**Mean nearest-neighbour distance, surface energy, ionisation energy and minimum direct gap across films with (11-20) faces**

For 10 films with (11-20) faces, we calculated the mean nearest-neighbour distance, surface energy, ionisation energy and minimum direct gap with PBE, using VASP 6.6.1, and collect the results here.

\begin{tabular}{lrrrrrr}
\hline
crystal & crystal structure & film & mean nearest-neighbour distance (Å) & surface energy (J/m²) & ionisation energy (eV) & minimum direct gap (eV) \\
\hline
RbLaO2(11-20) & R-3m & 3.8 Å & 2.331 & 0.518 & 3.36 & 2.2 \\
BaCd2BiSb(11-20) & P3m1 & 7.4 Å & 3.021 & 0.366 & 3.66 & 0.2 \\
KLuS2(11-20) & R-3m & 6.0 Å & 2.748 & 0.736 & 4.29 & 1.9 \\
PdTeSe(11-20) & P3m1 & 3.9 Å & 2.537 & 0.353 & 4.47 & 0.8 \\
Ga2InSb2P(11-20) & P3m1 & 8.7 Å & 2.561 & 0.292 & 4.78 & 0.9 \\
InCuSe2(11-20) & R3m & 8.3 Å & 2.462 & 0.256 & 4.82 & 0.3 \\
AlGaPN(11-20) & P3m1 & 7.0 Å & 1.995 & 0.296 & 5.25 & 1.5 \\
Hf2SN2(11-20) & P6\_3/mmc & 3.6 Å & 2.129 & 1.325 & 5.65 & 1.3 \\
LiAlO2(11-20) & R-3m & 8.4 Å & 1.888 & 1.963 & 5.86 & 3.5 \\
TiZnO3(11-20) & R3c & 7.7 Å & 1.857 & 0.950 & 7.01 & 2.7 \\
\hline
\end{tabular}

Crystals with a larger minimum direct gap tend to have a smaller mean nearest-neighbour distance. Despite a minimum direct gap of 1.9 eV, larger than the 0.3 eV of InCuSe2(11-20), KLuS2(11-20) has a mean nearest-neighbour distance of 2.748 Å, which is larger than the 2.462 Å of InCuSe2(11-20). In this set, the minimum direct gap is largest for LiAlO2(11-20) (3.5 eV) and smallest for BaCd2BiSb(11-20) (0.2 eV). The 3 crystals that contain oxygen have a mean minimum direct gap of 2.8 eV, the others 1.0 eV.